Computed mean nearest-neighbour distance and surface energy across films with (100) faces

Here we look at 9 films with (100) faces. Their mean nearest-neighbour distance and surface energy were calculated in GPAW 26.7.0 with PBEsol, and the table below shows the results.

| crystal | crystal structure | film | mean nearest-neighbour distance (Å) | surface energy (J/m²) |
|---|---|---|---|---|
| NbSiAs(100) | P4/nmm | 6.9 Å | 2.558 | 2.118 |
| TiSi(100) | Cmmm | 7.2 Å | 2.621 | 1.732 |
| ZrHfAu4(100) | C2/m | 4.4 Å | 2.870 | 1.585 |
| KCo2SbAs(100) | I4mm | 5.7 Å | 2.499 | 1.075 |
| BaAl4(100) | I4/mmm | 13.6 Å | 2.830 | 0.883 |
| YAgTe2(100) | P-42_1m | 13.8 Å | 2.816 | 0.515 |
| LiGaSeS(100) | Pmn2_1 | 5.8 Å | 2.329 | 0.368 |
| Te(100) | Cmmm | 9.0 Å | 3.087 | 0.357 |
| GaInS2(100) | Pmn2_1 | 3.8 Å | 2.413 | 0.229 |

Of all the crystals here, Te(100) has the largest mean nearest-neighbour distance (3.087 Å), while LiGaSeS(100) has the smallest (2.329 Å). The surface energy and the mean nearest-neighbour distance do not appear to be related in any clear way for these crystals.